Computed values for crystals that contain zinc: band gaps

Calculations with PBEsol in FLEUR give the band gaps of the 12 crystals that contain zinc listed in the table below. One column stands apart: the mean atomic mass is fixed by the formula and is not a result of the calculations.

| crystal | mean atomic mass (u) | band gap (eV) |
|---|---|---|
| Mg5ZnO6 (Cmmm) | 23.57 | 2.769 |
| ZnS (R3m) | 48.72 | 2.113 |
| ZnS (P6_3mc) | 48.72 | 2.102 |
| ZnSe (zinc blende) | 72.18 | 1.251 |
| Mg4ZnSnO6 (P2/m) | 31.44 | 0.924 |
| MgZn3Te2Se2 (P3m1) | 79.20 | 0.708 |
| Zn4TeSeS2 (Pm) | 66.53 | 0.591 |
| MnZnGe (P4/nmm) | 64.32 | 0.000 |
| ScZnGaC2 (P-4m2) | 40.82 | 0.000 |
| MgZnSbI (P3m1) | 84.59 | 0.000 |
| ZnCoO2 (P-6m2) | 39.08 | 0.000 |
| ZnCuO2 (P3m1) | 40.23 | 0.000 |

It is useful to split the table. The 3 crystals that contain sulfur average 1.602 eV in band gap, while the others average 0.628 eV. The band gap and the mean atomic mass do not appear to be related in any clear way for these crystals.